For 9 crystals with the bcc structure, the density of states near the Fermi level and lattice parameter a were calculated with rev-vdW-DF2, using VASP. The values are collected below.

```
crystal,DOS within 0.2 eV of the Fermi level (states/eV per atom),a (Å)
Fe,1.0,2.8070
Co,1.5,2.7804
Mn,2.1,2.7719
Li,0.5,3.4429
Cu,0.3,2.8653
V,1.8,2.9765
Ag,0.3,3.2596
W,0.5,3.1625
Cr,0.7,2.8210
```

The lattice parameter a ranges from 2.7719 Å for Mn up to 3.4429 Å for Li. The density of states near the Fermi level and the lattice parameter a tend to run against each other. A higher density of states near the Fermi level usually comes with a smaller lattice parameter a. One case against the tendency: Li has a density of states near the Fermi level of 0.5 states/eV per atom and Cu one of 0.3 states/eV per atom, but the lattice parameter a of Li (3.4429 Å) is larger than that of Cu (2.8653 Å).